## Computed density and shear modulus across a set of crystals that contain gallium

This table reports the density and shear modulus of 16 crystals that contain gallium, calculated with MACE-MPA-0 using MACE.

| crystal | structure | density (g/cm³) | shear modulus (GPa) |
|---|---|---|---|
| GaGe | zinc blende | 4.86 | 9.4 |
| Ga3Sn | Cm | 5.95 | 12.2 |
| La2GaCu | P4/mmm | 6.69 | 20.5 |
| AlGa2InSb3P | Pm | 4.86 | 23.9 |
| Al3Ga4InSb8 | P1 | 4.92 | 24.6 |
| Ga5In3SbAsP6 | Cm | 4.58 | 33.3 |
| Ga3In2P5 | R3m | 4.25 | 35.3 |
| AlGa2In3P6 | Cm | 4.07 | 36.2 |
| Al3GaS6 | R3 | 3.18 | 39.4 |
| Al2Ga2AsP3 | R3m | 3.50 | 42.2 |
| AlGaPN | Pmn2_1 | 3.77 | 43.1 |
| GaB5Sb2As4 | Cm | 5.50 | 46.6 |
| Ga4CoIr3 | Im-3m | 13.73 | 49.2 |
| Ga2CO | P3m1 | 5.48 | 50.0 |
| TiMnGa2 | Pmmm | 6.81 | 57.5 |
| GaIn2N3 | Cm | 6.49 | 61.7 |

Within this set, the shear modulus does not follow the density in any obvious way. At the upper end of the range of shear modulus lies GaIn2N3 with 61.7 GPa, and at the lower end GaGe with 9.4 GPa. It should be kept in mind that such calculations do not tell whether every one of these crystals can be made. Several exist only on paper.